For 7 crystals that contain mercury, the density of states near the Fermi level, density and mean nearest-neighbour distance were calculated with revTPSS using VASP, and the table gives the results. Unlike the other columns, the mean atomic mass follows directly from the formula.

| crystal | DOS within 0.2 eV of the Fermi level (states/eV per atom) | mean atomic mass (u) | density (g/cm³) | mean nearest-neighbour distance (Å) |
|---|---|---|---|---|
| Hg4TeSe2S (P4/mmm) | 0.52 | 140 | 9.623 | 2.747 |
| Ag2HgSi (F-43m) | 0.47 | 111 | 10.344 | 2.851 |
| Ag2HgGe (F-43m) | 0.42 | 122 | 10.971 | 2.886 |
| Ga5Hg (P-6m2) | 0.34 | 92 | 8.146 | 2.898 |
| Ag2HgSn (F-43m) | 0.41 | 134 | 11.029 | 2.969 |
| Ag2HgBi (F-43m) | 0.58 | 156 | 12.031 | 3.038 |
| HgPb (WC type) | 0.40 | 204 | 12.695 | 3.293 |

- HgPb has the largest mean nearest-neighbour distance, 3.293 Å, while Hg4TeSe2S has the smallest, 2.747 Å.
- In most pairs, the crystal with the higher density also has the larger mean nearest-neighbour distance.
- Compare Ag2HgSi with Ga5Hg: the density is 10.344 g/cm³ against 8.146 g/cm³, while the mean nearest-neighbour distance is 2.851 Å against 2.898 Å, so Ag2HgSi has the smaller mean nearest-neighbour distance despite the higher density.
- Replacing one element by the next heavier one in its group raises the mean nearest-neighbour distance each time: Ag2HgSi 2.851 Å, Ag2HgGe 2.886 Å, Ag2HgSn 2.969 Å.